**Calculated lattice parameter c and density for crystals of space group I4/mmm that contain aluminium**

Using SIESTA with RPBE, the lattice parameter c and density were calculated for 10 crystals of space group I4/mmm that contain aluminium, and the results are collected in the table below.

```
crystal,c (Å),density (g/cm³)
Al2Ni,8.01,4.587
SrAl4,11.29,2.859
Al2Co,8.30,4.807
Al3Mo,8.41,4.803
BaAl4,11.34,3.392
TaAl3,8.58,6.784
TiTaAl2,8.25,7.034
TiAl2W,8.25,7.465
LaAl4,11.33,3.800
Al3W,8.29,7.170
```

When the crystals are compared, those with a higher density usually show a smaller lattice parameter c, though there may be exceptions. TaAl3 and Al2Ni go against this tendency. TaAl3 has the higher density of the two (6.784 g/cm³ against 4.587 g/cm³), but its lattice parameter c (8.58 Å) is larger than that of Al2Ni (8.01 Å). Among these crystals, the lattice parameter c is largest for BaAl4 (11.34 Å) and smallest for Al2Ni (8.01 Å).